### Calculated volume per atom, formation energy and minimum optical phonon frequency for crystals of space group R32

The table below covers 10 crystals of space group R32. The volume per atom, formation energy and minimum optical phonon frequency in it were calculated with MACE-MPA-0, using MACE.

```
crystal    volume per atom (Å³)  formation energy (eV/atom)  min. optical phonon at Γ (cm⁻¹)
MgHfAl2O6                 9.634                       -3.11                           -192.2
YAl2BiO6                 10.842                       -2.82                            -95.9
CaZrGa2O6                11.109                       -2.53                           -245.3
LuAlO3                   11.122                       -3.37                            148.4
SrZrGa2O6                11.497                       -2.50                           -251.8
NaLiNb2O6                11.794                       -2.57                           -204.0
BaZrGa2O6                12.119                       -2.40                           -267.6
LuSc2BiO6                12.977                       -3.01                           -163.6
Sc2NbPbO6                13.354                       -2.64                           -251.0
Lu2YAlO6                 13.619                       -3.39                           -169.0
```

So here the minimum optical phonon frequency doesn't follow the volume per atom in any obvious way. Among these crystals, Lu2YAlO6 has the largest volume per atom, 13.619 Å³, while MgHfAl2O6 has the smallest, 9.634 Å³. Averaged over the 3 crystals that contain lutetium, the volume per atom is 12.573 Å³, while the others come to 11.478 Å³. So two crystals can match in volume per atom and still differ in minimum optical phonon frequency: CaZrGa2O6 and LuAlO3 have 11.109 Å³ and 11.122 Å³, but -245.3 cm⁻¹ and 148.4 cm⁻¹. One thing to keep in mind when reading the table: the negative phonon frequencies are really imaginary frequencies, and they mean the structure is not stable as it stands.